# Computed gap between filled and empty levels, maximum shift of a host atom and defect formation energy of sulfur interstitials

The table lists gap between filled and empty levels, maximum shift of a host atom and defect formation energy for 9 sulfur interstitials, calculated at the PBEsol level with VASP 6.6.1.

| crystal | crystal structure | defect | gap between filled and empty levels (eV) | max. shift of a host atom (Å) | defect formation energy (eV) |
|---|---|---|---|---|---|
| ZrSiS | P4/nmm | S interstitial, cell of 25 atoms | 0.00 | 1.586 | 4.7 |
| ZrSnSe2S2 | Cm | S interstitial, cell of 25 atoms | 0.00 | 1.660 | 0.0 |
| Pb5SeS4 | R-3m | S interstitial, cell of 31 atoms | 0.35 | 1.005 | 1.3 |
| Cd3SeS2 | P3m1 | S interstitial, cell of 37 atoms | 0.47 | 1.139 | 1.4 |
| Cd2TeS | P-4m2 | S interstitial, cell of 33 atoms | 0.68 | 1.088 | 0.7 |
| SrMg2CS | P3m1 | S interstitial, cell of 31 atoms | 0.95 | 0.609 | -0.4 |
| Zn2SeS | R3m | S interstitial, cell of 29 atoms | 1.58 | 0.993 | 1.8 |
| MgZn2S3 | P3m1 | S interstitial, cell of 25 atoms | 1.96 | 0.936 | 1.7 |
| NaYS2 | R-3m | S interstitial, cell of 29 atoms | 2.05 | 1.079 | 1.5 |

A close maximum shift of a host atom, 1.088 Å against 1.079 Å, does not give the S interstitial in Cd2TeS and the S interstitial in NaYS2 a close gap between filled and empty levels, which is 0.68 eV against 2.05 eV. Crystals with a larger maximum shift of a host atom mostly have a smaller gap between filled and empty levels, though not without exception. The S interstitial in NaYS2 and the S interstitial in SrMg2CS go against this tendency: the S interstitial in NaYS2 has the larger maximum shift of a host atom (1.079 Å against 0.609 Å), yet its gap between filled and empty levels is larger (2.05 eV against 0.95 eV). Another counterexample comes from the S interstitial in Cd2TeS, whose maximum shift of a host atom (1.088 Å) is larger than that of the S interstitial in Pb5SeS4 (1.005 Å). Its gap between filled and empty levels, however, is larger, at 0.68 eV versus 0.35 eV for the S interstitial in Pb5SeS4.